Computed net spin moments per atom across crystals that contain cobalt

For 9 crystals that contain cobalt, the net spin moments per atom were calculated with PBE using VASP 6.6.1, and the results are given below. The crystal structures were relaxed beforehand with a different method, PBEsol. The mean atomic mass is not a calculated result but follows from the formula.

```
crystal      structure  mean atomic mass (u)  net moment per atom (μB)
TiNbAl2Co8        P3m1                    56                      0.40
AlCo2Ir           Immm                    84                      0.86
Co5CuO8          F-43m                    35                      0.27
Fe2CoNi3Pt2       Pmm2                    92                      1.29
Fe2CoCu3Pt2       Pmm2                    94                      1.04
Fe3Co10Ni         P3m1                    58                      1.65
BaCoS2          P4/nmm                    65                      0.04
MnCoSb4           P2/m                   100                      0.31
Mn2GaCo4Si        R-3m                    55                      1.13
```

The data give no sign of a clear connection between net spin moment per atom and mean atomic mass. The 3 crystals that contain iron have a mean net spin moment per atom of 1.33 μB, the others a mean of 0.50 μB. Of all entries, Fe3Co10Ni has the largest net spin moment per atom, 1.65 μB, and BaCoS2 the smallest, 0.04 μB.

These calculations do not show whether all of these crystals can be made, and some exist only on paper.